Crystals that contain aluminium: calculated bulk modulus, volume per atom and shear modulus

The following values of bulk modulus, volume per atom and shear modulus were obtained from PET-OMat-S+D3(BJ) calculations in UPET for 10 crystals that contain aluminium. Unlike the other columns, the mean atomic mass is not calculated but taken from the formula.

```json
[
  {"crystal": "MgAlSbTe", "structure": "R3m", "bulk modulus (GPa)": 44.4, "volume per atom (Å³)": 30.95, "mean atomic mass (u)": 75.2, "shear modulus (GPa)": 18.1},
  {"crystal": "AlIn3SbAsP2", "structure": "Pm", "bulk modulus (GPa)": 56.8, "volume per atom (Å³)": 26.99, "mean atomic mass (u)": 78.8, "shear modulus (GPa)": 25.8},
  {"crystal": "Al3Tl3Sb2AsP3", "structure": "P31m", "bulk modulus (GPa)": 54.2, "volume per atom (Å³)": 27.08, "mean atomic mass (u)": 92.1, "shear modulus (GPa)": 26.0},
  {"crystal": "AlGa2In3As6", "structure": "P1", "bulk modulus (GPa)": 60.8, "volume per atom (Å³)": 25.57, "mean atomic mass (u)": 80.0, "shear modulus (GPa)": 29.8},
  {"crystal": "Al3SbAs2", "structure": "C222_1", "bulk modulus (GPa)": 66.2, "volume per atom (Å³)": 24.74, "mean atomic mass (u)": 58.8, "shear modulus (GPa)": 35.4},
  {"crystal": "Al5GaSb2As4", "structure": "P1", "bulk modulus (GPa)": 65.3, "volume per atom (Å³)": 24.76, "mean atomic mass (u)": 62.3, "shear modulus (GPa)": 35.5},
  {"crystal": "Al2AsP", "structure": "Cm", "bulk modulus (GPa)": 81.3, "volume per atom (Å³)": 21.45, "mean atomic mass (u)": 40.0, "shear modulus (GPa)": 42.5},
  {"crystal": "Al5As2P3", "structure": "I-4m2", "bulk modulus (GPa)": 82.4, "volume per atom (Å³)": 21.22, "mean atomic mass (u)": 37.8, "shear modulus (GPa)": 43.6},
  {"crystal": "Al2GaIn2N5", "structure": "Cm", "bulk modulus (GPa)": 160.2, "volume per atom (Å³)": 12.53, "mean atomic mass (u)": 42.3, "shear modulus (GPa)": 88.0},
  {"crystal": "YScAlInN4", "structure": "P2/m", "bulk modulus (GPa)": 187.1, "volume per atom (Å³)": 11.58, "mean atomic mass (u)": 41.5, "shear modulus (GPa)": 109.0}
]
```

Of all crystals listed, YScAlInN4 has the highest shear modulus (109.0 GPa), while MgAlSbTe has the lowest (18.1 GPa). As a general tendency, the volume per atom is smaller where the shear modulus is higher. An exception is found in Al3Tl3Sb2AsP3 and AlIn3SbAsP2: although the shear modulus of Al3Tl3Sb2AsP3 is higher (26.0 GPa against 25.8 GPa), its volume per atom is larger than that of AlIn3SbAsP2 (27.08 Å³ against 26.99 Å³). The mean shear modulus is 34.1 GPa for the 7 crystals that contain arsenic and 71.7 GPa for the others.